### Elastic constant C11, elastic constant C33, elastic constant C13 and maximum zone-centre phonon frequency without LO shift of crystals of three elements

This update covers 9 crystals of three elements, with the elastic constant C11, elastic constant C33, elastic constant C13 and maximum zone-centre phonon frequency without LO shift of each calculated with EAM in LAMMPS.

| crystal | C11 (GPa) | C33 (GPa) | C13 (GPa) | max. phonon at Γ, no LO shift (cm⁻¹) |
|---|---|---|---|---|
| FePd4Pt3 (I4/mmm) | 363 | 312.5 | 227.3 | 230.8 |
| FeNiPt2 (P3m1) | 283 | 272.5 | 141.8 | 293.0 |
| FeCo2Cu (P4/mmm) | 171 | 171.1 | 128.7 | 299.4 |
| Co2CuAg (P4mm) | 202 | 166.6 | 122.9 | 271.2 |
| Fe2Co5Pd3 (P3m1) | 243 | 284.9 | 112.7 | 302.0 |
| CoCu5Ag2 (P3m1) | 154 | 212.8 | 89.8 | 260.9 |
| Co2NiCu2 (R3m) | 260 | 267.8 | 79.5 | 297.8 |
| Ti2CuAg (P3m1) | 148 | 181.5 | 70.5 | 270.9 |
| TaAl10Cu (R-3) | 132 | 116.4 | 53.7 | 293.5 |

Fe2Co5Pd3 comes out on top for maximum zone-centre phonon frequency without LO shift with 302.0 cm⁻¹, while FePd4Pt3 sits at the bottom with 230.8 cm⁻¹. Across these crystals, the elastic constant C13 does not follow the maximum zone-centre phonon frequency without LO shift in any obvious direction. The maximum zone-centre phonon frequency without LO shift barely separates FeNiPt2 from TaAl10Cu, at 293.0 cm⁻¹ and 293.5 cm⁻¹, while the elastic constant C13 does, at 141.8 GPa and 53.7 GPa.